The table lists volume per atom, basal-plane Drude plasma energy and lattice parameter c for 8 crystals of space group I-4m2 that contain ruthenium. I calculated every value with r2SCAN, running the unnamed code.

| crystal | volume per atom (Å³) | basal-plane Drude plasma energy (eV) | c (Å) |
|---|---|---|---|
| HfPdRuSi2 | 15.29 | 4.26 | 9.954 |
| ZrPtRuSi2 | 15.56 | 4.33 | 9.932 |
| HfPtRuSi2 | 15.38 | 4.40 | 9.878 |
| HfNiRuSi2 | 14.25 | 4.03 | 9.868 |
| TiPtRuSi2 | 15.09 | 3.84 | 9.800 |
| TaAl2Ru | 15.10 | 3.06 | 7.729 |
| NbAl2Ru | 15.14 | 2.94 | 7.700 |
| AlCuRu2 | 13.13 | 4.23 | 7.310 |

Looking at basal-plane Drude plasma energy, HfPtRuSi2 comes out highest at 4.40 eV and NbAl2Ru lowest at 2.94 eV. Crystals with a higher basal-plane Drude plasma energy mostly have a larger lattice parameter c as well, though not in every case. Compare HfPtRuSi2 with HfPdRuSi2. The basal-plane Drude plasma energy of HfPtRuSi2 is higher (4.40 eV against 4.26 eV), and still its lattice parameter c of 9.878 Å is smaller than that of HfPdRuSi2, which is 9.954 Å.